# Calculated band gaps for crystals that contain arsenic

The values below were calculated, not measured. They cover band gaps for 14 crystals that contain arsenic and were obtained with G0W0@LDA in ABINIT 10.8.3. The structures used here came from an earlier relaxation with PBE. The mean atomic mass was not calculated but followed from the formula.

| crystal | structure | band gap (eV) | mean atomic mass (u) |
|---|---|---|---|
| Al3AsP2 | P3m1 | 1.86 | 36.30 |
| Al2AsP | P-4m2 | 1.89 | 39.96 |
| Al2AsP | R3m | 1.94 | 39.96 |
| AlAs | zinc blende | 1.92 | 50.95 |
| CaMgAsBr | Pmm2 | 1.75 | 54.80 |
| AlGa2As2P | P3m1 | 1.16 | 57.87 |
| Ga2AsP | R3m | 1.18 | 61.34 |
| Ga2AsP | P3m1 | 1.07 | 61.34 |
| Al2SbAs | P3m1 | 0.58 | 62.66 |
| Ga3As2P | P3m1 | 0.89 | 65.00 |
| Al3Sb2As | P3m1 | 0.65 | 66.56 |
| GaInAsP | Pmm2 | 0.40 | 72.61 |
| RuAs2 | Pnnm | 0.74 | 83.64 |
| OsAs2 | Pnnm | 0.91 | 113.36 |

At the top of the range in band gap stood Al2AsP (R3m) with 1.94 eV, and at the bottom GaInAsP with 0.40 eV. In most pairs of crystals, the one with the larger band gap had the lower mean atomic mass. Against this tendency, OsAs2 had a larger band gap than Al2SbAs (0.91 eV and 0.58 eV) but a higher mean atomic mass (113.36 u and 62.66 u).